Crystals that contain nitrogen: effective hole mass, effective electron mass and band gap

This entry gives effective hole mass, effective electron mass and band gap for 10 crystals that contain nitrogen. The values come from PBE calculations in SIESTA. Relaxation of the structures was done earlier, with PBEsol. Mean atomic mass does not depend on the calculations. The formula fixes it.

| crystal | structure | hole mass (mₑ) | electron mass (mₑ) | mean atomic mass (u) | band gap (eV) |
|---|---|---|---|---|---|
| Al4GaBN6 | P3m1 | 0.82 | 0.338 | 22.7 | 3.68 |
| AlGa2BN4 | P-42m | 0.63 | 0.286 | 29.2 | 3.02 |
| Sc4N3F3 | C2 | 2.47 | 1.861 | 27.9 | 1.89 |
| Y3Al5N8 | Cm | 1.91 | 0.292 | 32.1 | 1.88 |
| Y2GaInN4 | R3m | 0.64 | 0.321 | 52.3 | 1.05 |
| InAlN2 | P-6m2 | 0.58 | 0.163 | 42.5 | 0.92 |
| LaSc4InN6 | C2/m | 0.49 | 0.436 | 43.1 | 0.87 |
| Sc2Al2InN5 | R-3m | 0.62 | 0.414 | 32.9 | 0.86 |
| Y3AlIn2N6 | P31m | 2.11 | 0.172 | 50.6 | 0.82 |
| AlGa2In3N6 | P31m | 0.29 | 0.102 | 49.6 | 0.68 |

Band gap ranges from 0.68 eV for AlGa2In3N6 to 3.68 eV for Al4GaBN6. The mean atomic mass mostly runs against the band gap. A larger band gap tends to mean a lower mean atomic mass. An example that breaks the trend is Y2GaInN4, whose band gap of 1.05 eV is larger than the 0.86 eV of Sc2Al2InN5, but whose mean atomic mass of 52.3 u is higher than the 32.9 u of Sc2Al2InN5. Crystals that contain indium number 6. On average their band gap is 0.87 eV. For the remaining crystals it is 2.62 eV.